### Crystals of space group Cmce, density and volume per atom

Here are calculated density and volume per atom for 8 crystals of space group Cmce. The calculations were done with PBE+D3(BJ) in VASP. The mean atomic mass is not a calculated result. It follows from the formula.

| crystal | density (g/cm³) | volume per atom (Å³) | mean atomic mass (u) |
|---|---|---|---|
| LiP2 | 2.539 | 15.02 | 22.96 |
| Ga | 5.971 | 19.39 | 69.72 |
| Br | 4.258 | 31.16 | 79.90 |
| As | 5.717 | 21.76 | 74.92 |
| Cl | 2.165 | 27.19 | 35.45 |
| F | 1.953 | 16.15 | 19.00 |
| CS2 | 1.659 | 25.40 | 25.38 |
| I | 5.292 | 39.82 | 126.90 |

Density ranges from 1.659 g/cm³ for CS2 up to 5.971 g/cm³ for Ga. I see a general tendency for a higher density to go with a higher mean atomic mass. One exception is Ga: its density is higher than that of Br (5.971 g/cm³ against 4.258 g/cm³), yet its mean atomic mass is lower (69.72 u against 79.90 u). Br has the heavier atoms and still the lower density. Density is the mean atomic mass over the volume per atom, and each atom of Br takes up more room, 31.16 Å³ compared with 19.39 Å³ for Ga.